### Band gap and ionisation energy of films with (010) faces: Calculated Values

The table lists the band gap and ionisation energy of 13 films with (010) faces, calculated with r2SCAN in VASP 6.6.1. Before these calculations, all structures had been relaxed with LDA.

| crystal | crystal structure | film | band gap (eV) | ionisation energy (eV) |
|---|---|---|---|---|
| CdSb(010) | Pbca | 8.2 Å | 0.89 | 4.63 |
| Si2GeN4(010) | P2_1/m | 7.4 Å | 1.29 | 6.02 |
| HfSiO4(010) | Cmmm | 12.9 Å | 2.18 | 7.54 |
| PdPtSe2S2(010) | P2_1/c | 5.6 Å | 0.31 | 5.24 |
| V2O5(010) | Pmmn | 5.8 Å | 1.31 | 6.54 |
| GaAlAs2(010) | Cm | 9.9 Å | 1.70 | 5.54 |
| AlGa4As5(010) | Cm | 8.0 Å | 1.27 | 5.29 |
| Ge5Te4S(010) | Cm | 8.1 Å | 0.74 | 4.72 |
| GaAl3As4(010) | Cm | 6.0 Å | 1.21 | 5.66 |
| ZnCd2Hg3Te6(010) | Cm | 20.2 Å | 1.02 | 5.13 |
| Ge2Sb2Se5(010) | Cm | 11.2 Å | 0.61 | 4.53 |
| GeSnS2(010) | Cm | 5.8 Å | 0.31 | 4.24 |
| Sb4Te3S3(010) | C2/m | 8.2 Å | 1.00 | 5.01 |

The band gap and the ionisation energy mostly rise together across the table. The tendency fails for CdSb(010) and PdPtSe2S2(010). Although CdSb(010) has the larger band gap, 0.89 eV against 0.31 eV, its ionisation energy of 4.63 eV is lower than the 5.24 eV of PdPtSe2S2(010). Averaged over the 3 crystals that contain antimony, the ionisation energy is 4.72 eV, against 5.59 eV for the rest.